For 18 crystals that contain tin I computed the net spin moment per atom and density of states near the Fermi level using SCAN as implemented in VASP. The values are collected below. The crystal structures were relaxed beforehand with PBEsol, not with the method used here. I did not calculate the mean atomic mass. It comes from the chemical formula alone.

| crystal | mean atomic mass (u) | net moment per atom (μB) | DOS within 0.2 eV of the Fermi level (states/eV per atom) |
|---|---|---|---|
| NiCuSn2O6 (R3) | 46 | 0.30 | 0.426 |
| MnCoSn (P6_3/mmc) | 78 | 1.47 | 0.410 |
| Sr2RuSnO6 (I4/m) | 49 | 0.00 | 0.925 |
| InNi3Au3Sn (Pmm2) | 125 | 0.17 | 0.570 |
| Cr2Pt2SnSb (R3m) | 122 | 1.09 | 0.809 |
| Mn2Pt2SnSb (R3m) | 123 | 1.34 | 0.417 |
| FeMoSn (P6_3/mmc) | 90 | 0.00 | 0.498 |
| InCo3Au3Sn (Pmm2) | 125 | 0.67 | 0.426 |
| RuSnPb2O6 (I4/m) | 73 | 0.00 | 0.847 |
| Pt2Re2SnSb (R3m) | 167 | 0.46 | 0.691 |
| Mn6GeSnC2 (P4/mmm) | 54 | 1.22 | 0.826 |
| MnCu2SnS4 (I-42m) | 54 | 0.62 | 0.049 |
| VSn2SbO6 (Pmm2) | 51 | 0.10 | 0.161 |
| MnSnPN (P3m1) | 55 | 0.69 | 0.341 |
| MnAu2SnS4 (I-42m) | 87 | 0.61 | 0.118 |
| Co2Pt2SnSb (R3m) | 125 | 0.68 | 0.442 |
| Mn3Co3Sn2 (P4mm) | 72 | 1.63 | 0.787 |
| Fe3Sn2 (R-3m) | 81 | 1.37 | 0.465 |

I get a mean net spin moment per atom of 0.10 μB for the 4 crystals that contain oxygen and 0.86 μB for the remaining ones. As far as I can tell, the density of states near the Fermi level and the net spin moment per atom vary independently in this table.